Listed below are the minimum direct gaps of 7 crystals that contain silicon. The numbers come from calculations with LDA (VWN) as the method and FLEUR MaX-R8.1 as the code. The geometries come from a prior relaxation with HSE06, a method other than the one used for the properties. No calculation enters the mean atomic mass, which follows from the composition given by each formula.

| crystal | mean atomic mass (u) | minimum direct gap (eV) |
|---|---|---|
| SiC (P3m1) | 20.0 | 2.82 |
| CaSiO3 (cubic perovskite) | 23.2 | 4.98 |
| Mg2Si (antifluorite) | 25.6 | 1.80 |
| SiGe (P-6m2) | 50.4 | 0.54 |
| MgSiAs2 (I-42d) | 50.6 | 1.14 |
| SrSiAs2 (I-42d) | 66.4 | 1.04 |
| SiSn (P6_3mc) | 73.4 | 0.26 |

Crystals with a larger minimum direct gap tend to have a lower mean atomic mass. The tendency does not hold for CaSiO3 compared with SiC. With 4.98 eV its minimum direct gap is larger than the 2.82 eV of SiC, while its mean atomic mass of 23.2 u is higher than 20.0 u. Of all crystals in the table, CaSiO3 has the largest minimum direct gap, at 4.98 eV, and SiSn the smallest, at 0.26 eV.